## Values of mean nearest-neighbour distance and longitudinal speed of sound in crystals of space group P2/m

The table below lists the mean nearest-neighbour distance and longitudinal speed of sound of 14 crystals of space group P2/m, all calculated with PET-OMAD-S in UPET 0.3.1.

| crystal | mean nearest-neighbour distance (Å) | longitudinal speed of sound (km/s) |
|---|---|---|
| SrHf5 | 3.065 | 2.88 |
| SnPbPCl | 2.867 | 3.39 |
| Li2YSbTe4 | 2.996 | 3.44 |
| Ge3TeSe2 | 2.814 | 4.09 |
| Ge8Se5S3 | 2.727 | 4.49 |
| TaW3 | 2.748 | 4.58 |
| Nb3Ag | 2.743 | 4.71 |
| NbWMo2 | 2.732 | 5.41 |
| YIn5N6 | 2.313 | 5.93 |
| Al6Cu2Rh | 2.490 | 6.28 |
| LaSc2AlN4 | 2.171 | 7.13 |
| YAlGa2N4 | 2.116 | 7.20 |
| Ti3Ta2NbC6 | 2.161 | 7.31 |
| YSc5N6 | 2.237 | 9.17 |

SrHf5 has the largest mean nearest-neighbour distance in the table, at 3.065 Å. The smallest mean nearest-neighbour distance belongs to YAlGa2N4, at 2.116 Å. As a rough guide, the crystals whose longitudinal speed of sound is higher are mostly the ones whose mean nearest-neighbour distance is smaller. An example that does not fit is Nb3Ag, whose longitudinal speed of sound of 4.71 km/s is higher than the 4.49 km/s of Ge8Se5S3, while its mean nearest-neighbour distance, at 2.743 Å, is larger than the 2.727 Å of Ge8Se5S3.